# Results for crystals that contain ruthenium: volumes per atom

For 16 crystals that contain ruthenium I calculated the volumes per atom with GFN1-xTB, using tblite, and the following table sets out the results. I have included the mean atomic mass, but it was not calculated in the same sense as the other columns. It comes from the formula alone.

```
crystal         volume per atom (Å³)  mean atomic mass (u)
IrRu6 (P-3m1)                  14.23                114.09
IrRu11 (Pmm2)                  14.13                108.67
Ru11W (R32)                    14.31                107.97
TaRu11 (R32)                   14.05                107.73
RhRu7 (P-6m2)                  14.10                101.30
RhRu11 (Pmm2)                  14.09                101.22
Ru11Mo (Pmm2)                  14.48                100.64
Ru11Mo (R32)                   14.50                100.64
Ru9Mo (P-6m2)                  14.55                100.56
AlRu7 (Fm-3m)                  13.43                 91.81
Ru3PbO8 (C2/m)                 11.81                 53.20
Ru3PbO8 (Cmmm)                 11.57                 53.20
IrRu3O8 (P2/m)                 10.79                 51.95
IrRu3O8 (Cmmm)                 10.79                 51.95
NbRu3O8 (Cmmm)                 10.69                 43.68
TiRu3O8 (C2/m)                 10.18                 39.92
```

If I compare two crystals from the table, the one with the larger volume per atom more often than not has the higher mean atomic mass. I would point to Ru9Mo and IrRu11 as a case that goes against this. Although Ru9Mo has the larger volume per atom (14.55 Å³, compared with 14.13 Å³), its mean atomic mass (100.56 u) is lower than that of IrRu11 (108.67 u). If we sort the table by volume per atom, TiRu3O8 comes at one end with 10.18 Å³ and Ru9Mo at the other with 14.55 Å³.